Calculated change in volume per atom, distance to the site's neighbours and density of states near the Fermi level of point defects in crystals that contain silicon

Here are the change in volume per atom, distance to the site's neighbours and density of states near the Fermi level I calculated for 6 point defects in crystals that contain silicon, using revPBE as implemented in SIESTA 5.4.2.

| crystal | crystal structure | defect | change in volume (%) | mean distance to neighbours (Å) | DOS within 0.4 eV of the Fermi level (states/eV per atom) |
|---|---|---|---|---|---|
| Si5Sn3 | R3m | 8.33% Sb, +1.6% biaxial strain in the (0001) plane | 0.27 | 2.7309 | 0.1 |
| CoNiSi4 | R-3m | Ru-doped, cell of 24 atoms | 2.78 | 2.4251 | 0.3 |
| Co2NiRuSi8 | P4/mmm | Ga-doped, cell of 24 atoms | 4.24 | 2.5699 | 0.3 |
| Ca3LaSi8 | P-4m2 | 12.5% Al | 0.88 | 2.4634 | 0.3 |
| BaIn4Si3 | P4/mmm | 8.33% Ge | 0.62 | 3.0183 | 0.5 |
| Cr3Si | Pm-3n | 25% Ga | 1.51 | 2.5798 | 0.7 |

The largest change in volume per atom belongs to Ga-doped Co2NiRuSi8 and the smallest change in volume per atom belongs to Si5Sn3 with 8.33% Sb, with values of 4.24 % and 0.27 %. The distance to the site's neighbours and the change in volume per atom broadly run against each other here, so that a larger distance to the site's neighbours usually comes with a smaller change in volume per atom. An example that does not follow the pattern is Ga-doped Co2NiRuSi8, whose distance to the site's neighbours of 2.5699 Å exceeds the 2.4251 Å of Ru-doped CoNiSi4, while the change in volume per atom of Ga-doped Co2NiRuSi8 (4.24 %) is larger than that of Ru-doped CoNiSi4 (2.78 %). Although the distance to the site's neighbours of Ga-doped Co2NiRuSi8 (2.5699 Å) is close to that of Cr3Si with 25% Ga (2.5798 Å), the two crystals are quite far apart in change in volume per atom, with 4.24 % against 1.51 %.